Table of minimum direct gaps for crystals of space group Pnma

The data cover 9 crystals of space group Pnma. Their minimum direct gaps were computed in GPAW 26.7.0 at the PBEsol level. The mean atomic mass follows directly from the formula of each crystal.

```
crystal,mean atomic mass (u),minimum direct gap (eV)
LiMgN,15.08,2.3
KClO4,23.09,5.8
KClO3,24.51,5.6
K2S,36.75,2.3
LaScS3,56.01,1.6
PbF2,81.73,4.4
PbCl2,92.70,3.9
PbBr2,122.34,3.2
PbI2,153.67,2.4
```

The largest value of the minimum direct gap is 5.8 eV, for KClO4. The smallest is 1.6 eV, for LaScS3. The minimum direct gap varies without a clear pattern when the crystals are compared by mean atomic mass. Split the table by whether the crystals contain chlorine. The 3 that do have a mean minimum direct gap of 5.1 eV. The others average 2.7 eV.